Crystals that contain carbon: band gaps

The band gaps shown here for 9 crystals that contain carbon were not measured but calculated, with TASK as implemented in VASP 6.6.1. Structural relaxation had been carried out separately, with r2SCAN+D3(BJ), prior to these calculations. The mean atomic mass required no calculation of the crystal and was obtained from the formula alone.

```
crystal          band gap (eV)  mean atomic mass (u)
TeH5C9ClO (P-1)          1.124                  17.2
H5C9Cl (P-1)             1.458                   9.9
H11C19 (P2_1/c)          1.550                   8.0
H5C9SClO (P-1)           1.598                  11.6
HC2 (P2_1/c)             2.856                   8.3
AuC2N3 (Cmcm)            3.185                  43.8
H4C5 (P2_1/c)            3.621                   7.1
AgC2N3 (Cmcm)            3.932                  29.0
LiC2N3 (Cmcm)            5.154                  12.2
```

The band gap was largest for LiC2N3, at 5.154 eV, and smallest for TeH5C9ClO, at 1.124 eV. No clear relation between the band gap and the mean atomic mass was evident in this table. A mean band gap of 2.034 eV was found for the 6 crystals that contain hydrogen, and one of 4.090 eV for the rest.